# Electron affinity and band gap for films that contain gallium: calculated values

The table below lists electron affinity and band gap for 10 films that contain gallium, all calculated with HSE06@PBE in GPAW. The crystal structures had been relaxed beforehand, using PBEsol.

| crystal | crystal structure | film | electron affinity (eV) | band gap (eV) |
|---|---|---|---|---|
| AlGaO3(10-11) | R-3 | 4.0 Å | 3.15 | 4.4 |
| LiGaO2(001) | P4_12_12 | 6.4 Å | 3.35 | 4.4 |
| AlGa5N6(10-10) | P31m | 14.3 Å | 3.40 | 3.4 |
| AlGa2N3(010) | Imm2 | 9.5 Å | 3.42 | 3.3 |
| GaN(10-10) | – | 14 Å, Ga at the surface | 3.65 | 2.9 |
| AlGaAsP(010) | Pmc2_1 | 6.8 Å | 3.67 | 1.9 |
| AlGa2As2P(100) | I-4m2 | 7.9 Å | 3.84 | 1.8 |
| GaAlN2(11-20) | R-3m | 8.8 Å | 3.97 | 1.5 |
| GaBP2(11-20) | P3m1 | 3.5 Å | 4.05 | 2.0 |
| Al2GaInO6(10-10) | P-3m1 | 5.5 Å | 4.23 | 3.3 |

If you compare crystals two at a time, the one with the larger electron affinity mostly has the smaller band gap. The tendency does not hold for Al2GaInO6(10-10) and AlGaAsP(010). The electron affinity is 4.23 eV for Al2GaInO6(10-10) and 3.67 eV for AlGaAsP(010), while the band gap is 3.3 eV and 1.9 eV respectively, so the band gap of Al2GaInO6(10-10) is larger. The 3 crystals that contain oxygen have a mean band gap of 4.0 eV, and the others one of 2.4 eV.